**Films with (100) faces: mean nearest-neighbour distance and minimum direct gap**

Below are 18 films with (100) faces with their mean nearest-neighbour distance and minimum direct gap. Each value was calculated in VASP with PBEsol.

| crystal | crystal structure | film | mean nearest-neighbour distance (Å) | minimum direct gap (eV) |
|---|---|---|---|---|
| Cd2HgF6(100) | Immm | 3.8 Å | 2.26 | 2.45 |
| KCdSb(100) | P4/nmm | 14.4 Å | 3.08 | 0.39 |
| K3Na2Cl5(100) | Immm | 8.3 Å | 2.81 | 4.30 |
| GaAlP2(100) | Pmn2_1 | 3.8 Å | 2.29 | 2.14 |
| TiAg4S4(100) | I-42m | 8.8 Å | 2.34 | 0.65 |
| Mg3Zn2HgO6(100) | C2 | 14.7 Å | 1.96 | 1.23 |
| Bi2Se3(100) | Pnma | 11.7 Å | 2.77 | 1.00 |
| InAlN2(100) | Pmn2_1 | 6.6 Å | 1.90 | 1.30 |
| Ba2PbAs2(100) | Cmc2_1 | 6.7 Å | 2.93 | 0.45 |
| AlGaS3(100) | C2/m | 22.7 Å | 2.29 | 0.79 |
| RbO(100) | Immm | 6.2 Å | 2.13 | 0.79 |
| GaIn2P3(100) | I-4m2 | 8.1 Å | 2.44 | 1.28 |
| GaIn2As3(100) | Imm2 | 4.2 Å | 2.47 | 1.60 |
| Ga3SbAs2(100) | C2 | 12.4 Å | 2.47 | 0.66 |
| TiWO4(100) | Pmn2_1 | 5.7 Å | 1.85 | 0.35 |
| ZnCd2SeS2(100) | I-4m2 | 8.1 Å | 2.41 | 1.52 |
| KCuS2(100) | Cmcm | 5.4 Å | 2.39 | 1.04 |
| AlGa2P3(100) | I-4m2 | 7.7 Å | 2.33 | 1.71 |

Knowing the mean nearest-neighbour distance of a crystal here does not help predict its minimum direct gap. The minimum direct gap is largest for K3Na2Cl5(100) and smallest for TiWO4(100). The values are 4.30 eV and 0.35 eV. K3Na2Cl5(100) and Bi2Se3(100) have nearly the same mean nearest-neighbour distance (2.81 Å and 2.77 Å). Their minimum direct gap differs clearly: 4.30 eV against 1.00 eV.